## Calculated mean nearest-neighbour distance and minimum direct gap of crystals of two elements

The values in the table were not taken from experiment but calculated with rev-vdW-DF2 in VASP: they gave the mean nearest-neighbour distance and minimum direct gap of 11 crystals of two elements. We obtained the mean atomic mass from the formula of each crystal, not from the calculations.

| crystal | structure | mean nearest-neighbour distance (Å) | mean atomic mass (u) | minimum direct gap (eV) |
|---|---|---|---|---|
| GeI2 | R-3m | 3.0180 | 108.81 | 1.93 |
| BiBr3 | C2/m | 2.8912 | 112.17 | 2.61 |
| InBr3 | P2_1/c | 2.5279 | 88.63 | 2.19 |
| PI3 | P6_3 | 2.5090 | 102.92 | 1.82 |
| GaAs | zinc blende | 2.4748 | 72.32 | 0.15 |
| HfO2 | P4_2/nmc | 2.0640 | 70.16 | 4.70 |
| SiCl3 | C2/m | 2.0472 | 33.61 | 4.89 |
| Sb2O3 | Fd-3m | 2.0159 | 58.30 | 3.18 |
| LiH | rock salt | 2.0001 | 3.97 | 3.11 |
| BAs | P3m1 | 1.9565 | 42.87 | 0.68 |
| BP | R3m | 1.8541 | 20.89 | 0.88 |

The largest mean nearest-neighbour distance in the table belonged to GeI2, at 3.0180 Å, while BP had the smallest mean nearest-neighbour distance, at 1.8541 Å. On the whole, the mean atomic mass was higher where the mean nearest-neighbour distance was larger. For GeI2 compared with BiBr3, the tendency was reversed. The mean nearest-neighbour distance was 3.0180 Å against 2.8912 Å, while the mean atomic mass was 108.81 u against 112.17 u, so GeI2 had the larger mean nearest-neighbour distance and still the lower mean atomic mass. For Sb2O3 and LiH, the mean nearest-neighbour distance hardly differed (2.0159 Å against 2.0001 Å), yet the mean atomic mass was 58.30 u for the first and 3.97 u for the second.